Fermi velocity and formation energy across crystals of three elements

We calculate the Fermi velocity and formation energy of 12 crystals of three elements with PBEsol, running VASP 6.6.1, and collect the results in this table.

```
crystal            mean Fermi velocity (×10⁵ m/s)  formation energy (eV/atom)
CoNiRu2 (R-3m)                               3.49                       0.173
CuAgPt2 (Heusler)                            3.01                       0.112
CoNi2Cu (P3m1)                               2.58                       0.050
Ga2SbBr (R-3m)                               6.05                      −0.177
AlCo2Ir (P4/mmm)                             2.59                      −0.224
EuGeP2 (P3m1)                                1.45                      −0.235
Li2CuP (Heusler)                             5.26                      −0.300
Co2AsP (P-6m2)                               4.88                      −0.459
Ga2PdPt (P4/mmm)                             8.32                      −0.554
AlCuPd2 (Heusler)                            7.23                      −0.632
Ti2IN (P-6m2)                                2.40                      −0.681
NbVN2 (Imm2)                                 2.66                      −1.341
```

At 0.173 eV/atom, the formation energy of CoNiRu2 is the highest in the table. NbVN2 sits at the other end with −1.341 eV/atom. Across these crystals, the formation energy and the Fermi velocity do not relate in any obvious pattern.